Crystals of space group Pm-3m that contain sulfur: calculated maximum zone-centre phonon frequency without LO shift, band gap, mean nearest-neighbour distance and minimum optical phonon frequency

The values in the table were obtained from PBEsol calculations in VASP and cover the maximum zone-centre phonon frequency without LO shift, band gap, mean nearest-neighbour distance and minimum optical phonon frequency of 7 crystals of space group Pm-3m that contain sulfur.

```
crystal  max. phonon at Γ, no LO shift (cm⁻¹)  band gap (eV)  mean nearest-neighbour distance (Å)  min. optical phonon at Γ (cm⁻¹)
Ca3CS                                   399.8           0.00                               2.6253                             -108
Ca3ZnS4                                 294.7           0.00                               2.7593                             -136
Ba3GeS4                                 212.6           1.17                               3.0956                             -213
Sr4SeS3                                 200.1           2.20                               3.0184                               75
Ba3PbS4                                 195.2           1.70                               3.1298                             -109
Sr4Te3S                                 148.2           1.67                               3.2407                               28
SnPb3S4                                 132.1           0.00                               2.9350                              -84
```

On the whole, the band gap was larger where the mean nearest-neighbour distance was larger, although the tendency was not strict. Comparing Sr4Te3S with Sr4SeS3 went against the tendency: the mean nearest-neighbour distance of Sr4Te3S was larger (3.2407 Å against 3.0184 Å), yet its band gap was smaller (1.67 eV against 2.20 eV). The phonon frequencies were tabulated with imaginary modes given a negative sign. Where one appeared, we concluded that the structure was not stable as it stood.